Data for point defects in crystals that contain molybdenum: distance to the site's neighbours and change in volume per atom

This table holds calculated distance to the site's neighbours and change in volume per atom for 12 point defects in crystals that contain molybdenum. I ran the calculations in UPET 0.3.1 at the PET-OMat-S level.

```
crystal	crystal structure	defect	mean distance to neighbours (Å)	change in volume (%)
Ba3MoO6	C2/m	Sr-doped, cell of 40 atoms	2.5090	-1.7
Re3MoO12	Cmmm	8.33% H	1.8937	-0.1
WMoO6	Amm2	Nb-doped, cell of 32 atoms	1.9208	0.8
Mo2Si3C5	R3m	Sb-doped, cell of 40 atoms	2.0823	2.2
MoB2	P6/mmm	Ta-doped, cell of 24 atoms	2.4228	0.7
NiMoSi	half-Heusler	12.5% Co	2.4051	-0.3
WMoN2	Pmc2_1	Nb-doped, cell of 32 atoms	2.2371	0.6
W5Mo	Cmmm	10% Ta	2.7855	0.9
ReMoTe2S2	Imm2	12.5% As	2.5040	0.3
TaWMo	I4mm	Ti-doped, cell of 27 atoms	2.9670	-0.4
W3MoO12	Pmm2	V-doped, cell of 32 atoms	1.8546	-1.1
W3MoB8	P3m1	16.7% Zr	2.5180	2.2
```

In distance to the site's neighbours, Sr-doped Ba3MoO6 and W3MoB8 with 16.7% Zr are almost equal, at 2.5090 Å and 2.5180 Å. In change in volume per atom they are not, at −1.7 % and 2.2 %. I see no clear relation between the distance to the site's neighbours and the change in volume per atom in this table. I split the table into the 4 crystals that contain oxygen and the others. The mean change in volume per atom is −0.5 % for the first group and 0.8 % for the second.